# Computed elastic constant C11, estimated Vickers hardness, elastic constant C13 and transverse speed of sound for crystals of space group R3m

We calculated the elastic constant C11, estimated Vickers hardness, elastic constant C13 and transverse speed of sound of 9 crystals of space group R3m with PET-OMAD-S in UPET 0.3.1 and list the results below.

| crystal | C11 (GPa) | estimated Vickers hardness (GPa) | C13 (GPa) | transverse speed of sound (km/s) |
|---|---|---|---|---|
| AlBP2 | 174.3 | 9.6 | 55 | 4.913 |
| Al8AsP7 | 145.3 | 6.4 | 44 | 4.073 |
| AlGa3InN5 | 302.0 | 13.1 | 85 | 3.859 |
| Si7Ge3 | 150.4 | 7.0 | 42 | 3.746 |
| Si9Sn | 140.9 | 6.1 | 44 | 3.742 |
| Si5Ge4C | 148.0 | 7.3 | 48 | 3.537 |
| Si4Ge4SnC | 117.8 | 5.4 | 49 | 2.853 |
| Al3InBAs5 | 114.9 | 5.2 | 39 | 2.811 |
| Ga5Sb4As | 92.1 | 4.1 | 27 | 2.219 |

Crystals with a higher elastic constant C11 tend to have a higher transverse speed of sound as well. One departure from this trend concerns Si7Ge3 and Al8AsP7. Although the elastic constant C11 of Si7Ge3 is higher (150.4 GPa versus 145.3 GPa), its transverse speed of sound is lower (3.746 km/s versus 4.073 km/s).